## Computed bulk modulus, Young's modulus, mean nearest-neighbour distance and density for crystals of space group Pm

Using Stillinger-Weber as implemented in LAMMPS 22 Jul 2025, we computed the bulk modulus, Young's modulus, mean nearest-neighbour distance and density of 11 crystals of space group Pm. The table below summarizes these values.

| crystal | bulk modulus (GPa) | Young's modulus (GPa) | mean nearest-neighbour distance (Å) | density (g/cm³) |
|---|---|---|---|---|
| ZnCd2HgTe4 | 45.2 | 49.36 | 2.724 | 6.41 |
| Cd2Hg2TeSe3 | 49.6 | 58.20 | 2.647 | 7.03 |
| Cd4TeSe2S | 51.8 | 73.78 | 2.599 | 5.61 |
| Zn5HgTe6 | 51.9 | 52.60 | 2.649 | 6.13 |
| Hg4TeSe2S | 52.0 | 48.57 | 2.604 | 8.13 |
| ZnCd3Te2Se2 | 52.4 | 66.53 | 2.590 | 5.77 |
| Zn2Cd4Se3S3 | 65.2 | 91.24 | 2.472 | 5.16 |
| Zn3HgTe2Se2 | 65.2 | 68.59 | 2.536 | 6.31 |
| Zn4Cd4TeSe3S4 | 69.0 | 90.24 | 2.459 | 5.11 |
| Zn4TeSe2S | 78.8 | 88.44 | 2.435 | 5.10 |
| Zn5CdHg2S8 | 84.9 | 82.53 | 2.376 | 5.25 |

In general, the density is lower where the Young's modulus is higher, although the trend is not strict. The trend does not hold for Zn2Cd4Se3S3 and Zn4TeSe2S. Although the Young's modulus of Zn2Cd4Se3S3, 91.24 GPa, is higher than that of Zn4TeSe2S, 88.44 GPa, its density is higher, at 5.16 g/cm³ against 5.10 g/cm³. For the 6 crystals that contain mercury, the mean Young's modulus comes to 59.98 GPa, against 82.05 GPa for all others. Along Zn4TeSe2S 88.44 GPa, Cd4TeSe2S 73.78 GPa, Hg4TeSe2S 48.57 GPa, a series in which a single element moves down its group, the Young's modulus decreases step by step. ZnCd2HgTe4 and Hg4TeSe2S have nearly the same Young's modulus (49.36 GPa and 48.57 GPa), but their density differs clearly, at 6.41 g/cm³ and 8.13 g/cm³.